We calculated the formation energy, volume per atom, longitudinal speed of sound and Young's modulus of 8 crystals that contain magnesium with PET-OMat-S+D3(BJ), using UPET. The results are collected in the table.

| crystal | structure | formation energy (eV/atom) | volume per atom (Å³) | longitudinal speed of sound (km/s) | Young's modulus (GPa) |
|---|---|---|---|---|---|
| Mg2AsBr | R3m | -0.76 | 27.9 | 3.7 | 26.9 |
| MgCdSn2As4 | I-4 | -0.16 | 27.9 | 4.0 | 54.7 |
| Mg3Zn3Te2Se4 | Cm | -0.80 | 26.2 | 4.1 | 47.1 |
| MgPbP2 | I-42d | -0.06 | 26.1 | 4.1 | 51.8 |
| Mg3Zn5Te2Se6 | P1 | -0.76 | 25.3 | 4.1 | 51.5 |
| SrMgSe2 | R-3m | -1.66 | 24.7 | 4.6 | 77.4 |
| Mg3SiSn2N6 | P31m | -0.64 | 12.8 | 6.9 | 171.6 |
| MgZnIn2Si2N6 | P1 | -0.75 | 12.0 | 7.2 | 217.8 |

In most cases, the crystals with the larger volume per atom showed the lower longitudinal speed of sound. The longitudinal speed of sound ranged from 3.7 km/s for Mg2AsBr to 7.2 km/s for MgZnIn2Si2N6.